### Table of formation energies for crystals that contain nitrogen

The formation energies of 11 crystals that contain nitrogen are tabulated below. I obtained them from calculations with PBE, carried out in SIESTA. Mean atomic mass is fixed by the formula, so it is not a result of these calculations.

| crystal | formation energy (eV/atom) | mean atomic mass (u) |
|---|---|---|
| YGa2B3N6 (P3m1) | −0.5254 | 28.7 |
| YSc4N5 (I4/mmm) | −2.0712 | 33.9 |
| Al2InN3 (Cm) | −0.9544 | 35.1 |
| NbSiN2 (P3m1) | −0.8711 | 37.3 |
| V2MoN3 (Immm) | −0.9196 | 40.0 |
| LiRuN (P6_3mc) | −0.2416 | 40.7 |
| ScV2BrN2 (P-6m2) | −1.0610 | 42.5 |
| YAl2In3N6 (Cm) | −0.6923 | 47.6 |
| Ti4W3MoC4N4 (P3m1) | −0.8014 | 58.9 |
| HfNbN2 (P-6) | −1.5491 | 74.9 |
| HfTa4NbN6 (Cm) | −1.2576 | 89.9 |

I find the highest formation energy for LiRuN, −0.2416 eV/atom, and the lowest formation energy for YSc4N5, −2.0712 eV/atom. There is no consistent pattern linking mean atomic mass to formation energy among these entries.